# Mean nearest-neighbour distance and surface energy of films that contain magnesium: calculated values

Using UPET with PET-MAD-S 1.6+D3(BJ), I calculated the mean nearest-neighbour distance and surface energy of 16 films that contain magnesium, and these are the values.

```
crystal           crystal structure    film  mean nearest-neighbour distance (Å)  surface energy (J/m²)
MgSiO3(10-11)                   R-3  15.6 Å                                1.780                  2.161
MgSiN2(010)                  Pna2_1  16.2 Å                                1.797                  2.377
Mg2SiSnN4(100)                  I-4   7.1 Å                                1.848                  3.384
MgTa2O6(110)                 Pmn2_1   8.9 Å                                1.866                  1.725
Ba2MgSO6(110)                 Fm-3m   8.2 Å                                1.931                  1.478
MgZnF4(010)                    Cmmm  13.5 Å                                1.961                  0.820
MgZn3Hg2O6(100)                  C2  15.2 Å                                1.970                  0.881
MgCd2O3(11-20)                 P3m1   5.2 Å                                2.006                  1.190
MgCd3O4(010)                   Amm2  13.0 Å                                2.045                  1.037
Sr4MgZnN4(100)                 Cmmm  10.8 Å                                2.154                  0.683
MgZn4SeS4(11-20)                R3m   3.9 Å                                2.274                  0.543
MgNb2S4(001)                   Pnnm   8.4 Å                                2.410                  1.807
MgHg2Te2S(100)                 Imm2   4.5 Å                                2.590                  0.356
Mg2HgTe2Se(100)                Imm2   9.0 Å                                2.667                  0.418
Mg2Ge(111)             antifluorite   7.4 Å                                2.709                  0.855
SrMg2Bi2(11-20)               P-3m1   4.8 Å                                2.944                  0.650
```

Crystals with a higher surface energy mostly have a smaller mean nearest-neighbour distance. Compared with MgZnF4(010), MgNb2S4(001) has a higher surface energy (1.807 J/m² against 0.820 J/m²) and still a mean nearest-neighbour distance that is larger (2.410 Å against 1.961 Å). Mg2Ge(111) likewise does not follow the tendency when compared with MgZn4SeS4(11-20). Its surface energy is higher (0.855 J/m² versus 0.543 J/m²), but its mean nearest-neighbour distance is larger (2.709 Å versus 2.274 Å). The mean surface energy is 2.641 J/m² for the 3 crystals that contain silicon and 0.957 J/m² for the remaining ones. Mg2SiSnN4(100) has the highest surface energy in the table (3.384 J/m²), and MgHg2Te2S(100) has the lowest surface energy (0.356 J/m²).